Here are 7 crystals of space group P2_1/m that contain silicon, each with its lattice parameter b, mean nearest-neighbour distance, density and formation energy as calculated by PET-OMAD-S. The calculations were run in UPET.

```
crystal   b (Å)  mean nearest-neighbour distance (Å)  density (g/cm³)  formation energy (eV/atom)
ZrHfSi2  3.7590                                 2.58             7.96                       -0.96
TiPtSi2  3.7230                                 2.45             8.13                       -0.64
Si2GeN4  2.9671                                 1.75             3.95                       -0.90
Si2SnN4  3.0607                                 1.77             4.43                       -0.70
Si2PbN4  3.0889                                 1.79             5.84                       -0.36
Si2CN4   2.7578                                 1.58             3.27                       -0.58
TiIrSi2  3.9500                                 2.41             8.83                       -0.71
```

The lattice parameter b ranges from 2.7578 Å for Si2CN4 up to 3.9500 Å for TiIrSi2. The density and the lattice parameter b are broadly linked, in that crystals with a higher density mostly show a larger lattice parameter b.

One exception is TiPtSi2. Its density of 8.13 g/cm³ is higher than the 7.96 g/cm³ of ZrHfSi2, but its lattice parameter b, at 3.7230 Å, is smaller than that of ZrHfSi2, at 3.7590 Å. On average, the lattice parameter b is 2.9686 Å for the 4 crystals that contain nitrogen and 3.8107 Å for the remaining ones.